The table below lists the maximum atomic spin moments of 8 crystals that contain vanadium, calculated with LDA in VASP. The geometries come from an earlier relaxation with PBEsol. The chemical formula fixes the mean atomic mass, so this quantity requires no calculation. Such calculations leave open whether all the crystals listed can be made, and some exist only as theoretical structures.

```
crystal            mean atomic mass (u)  max. spin moment of an atom (μB)
V4Mn4N (Imm2)                      48.6                             0.001
Ta2NbVO8 (Pmmm)                    52.8                             1.733
Sr2VCoO6 (P4/mmm)                  38.1                             1.488
VS2 (Pa-3)                         38.4                             1.294
Ta2NbVS8 (Pmmm)                    63.5                             0.411
Ti5VO10 (Amm2)                     28.1                             1.758
V2SnPbH2 (Pmm2)                    71.6                             0.010
V2MnO6 (C2/m)                      28.1                             4.029
```

As a rule, though with some exceptions, the mean atomic mass is lower for crystals whose maximum atomic spin moment is larger. Against this tendency, the mean atomic mass of Ta2NbVO8 is higher than that of VS2, 52.8 u as opposed to 38.4 u, even though Ta2NbVO8 has the larger maximum atomic spin moment of the two (1.733 μB as opposed to 1.294 μB). The comparison of Ta2NbVS8 with V4Mn4N also runs against the tendency. With a maximum atomic spin moment of 0.411 μB, compared with 0.001 μB for V4Mn4N, Ta2NbVS8 has the larger maximum atomic spin moment of the two, but its mean atomic mass is higher: 63.5 u against 48.6 u. Among these crystals, V2MnO6 shows the largest maximum atomic spin moment (4.029 μB), while V4Mn4N shows the smallest (0.001 μB).